The minimum direct gaps shown here for 12 crystals that contain rubidium are calculated values. VASP was used, with HSE06+D3(BJ) as the method. Prior to these calculations, the structures were relaxed with PBE. The mean atomic mass is derived from the formula of each crystal rather than calculated.

```
crystal,mean atomic mass (u),minimum direct gap (eV)
Cs2Rb2Se3S3 (Cm),76.98,2.0
Rb6Br4O (R-3c),77.13,2.6
RbK3SeO4 (R3m),38.41,2.8
Cs5RbBr6 (P2/m),102.45,5.4
Rb2AgBiCl6 (P4/mmm),70.05,0.6
RbK3SeS4 (R3m),45.55,1.8
RbK3Te4Se (R3m),88.01,1.3
RbInTe2 (I4/mcm),113.87,2.2
Rb2K2Se3S3 (Cm),58.22,1.9
RbKH2 (R-3m),31.65,4.2
Rb2Na2Se3S3 (Cm),55.00,1.3
Rb2BrCl (P4/mmm),71.57,5.4
```

Averaged over the 3 crystals that contain bromine, the minimum direct gap is 4.5 eV. For the remaining crystals, the average is 2.0 eV. No clear relation between mean atomic mass and minimum direct gap is seen in this table.